### Lattice parameter a, heat capacity at 300 K and elastic constant C33 in a set of crystals of space group I4/mmm that contain germanium

For 8 crystals of space group I4/mmm that contain germanium, the lattice parameter a, heat capacity at 300 K and elastic constant C33 were calculated with PBEsol, using VASP, and are listed in the table.

```json
[
  {"crystal": "SrNi2Ge2", "a (Å)": 4.1318, "isobaric heat capacity at 300 K (J/(K·mol of atoms))": 24.8, "C33 (GPa)": 104.1},
  {"crystal": "SrRh2Ge2", "a (Å)": 4.1672, "isobaric heat capacity at 300 K (J/(K·mol of atoms))": 24.1, "C33 (GPa)": 122.4},
  {"crystal": "SrAg2Ge2", "a (Å)": 4.4192, "isobaric heat capacity at 300 K (J/(K·mol of atoms))": 25.1, "C33 (GPa)": 124.9},
  {"crystal": "CaNi2Ge2", "a (Å)": 4.0294, "isobaric heat capacity at 300 K (J/(K·mol of atoms))": 24.3, "C33 (GPa)": 152.3},
  {"crystal": "CaPd2Ge2", "a (Å)": 4.2544, "isobaric heat capacity at 300 K (J/(K·mol of atoms))": 24.9, "C33 (GPa)": 152.7},
  {"crystal": "CaRu2Ge2", "a (Å)": 4.2251, "isobaric heat capacity at 300 K (J/(K·mol of atoms))": 23.8, "C33 (GPa)": 163.3},
  {"crystal": "YRu2Ge2", "a (Å)": 4.2057, "isobaric heat capacity at 300 K (J/(K·mol of atoms))": 23.8, "C33 (GPa)": 222.2},
  {"crystal": "MoGe2", "a (Å)": 3.2986, "isobaric heat capacity at 300 K (J/(K·mol of atoms))": 23.8, "C33 (GPa)": 367.4}
]
```

The highest elastic constant C33 in the table belongs to MoGe2, at 367.4 GPa, and the lowest to SrNi2Ge2, at 104.1 GPa. Crystals with a higher elastic constant C33 tend to have a lower heat capacity at 300 K. Compare CaPd2Ge2 with SrRh2Ge2: the elastic constant C33 is 152.7 GPa for CaPd2Ge2 and 122.4 GPa for SrRh2Ge2, so CaPd2Ge2 has the higher elastic constant C33. Its heat capacity at 300 K, however, is higher, 24.9 J/(K·mol of atoms) against 24.1 J/(K·mol of atoms). The 3 crystals that contain strontium have a mean elastic constant C33 of 117.1 GPa, while the others have a mean of 211.6 GPa.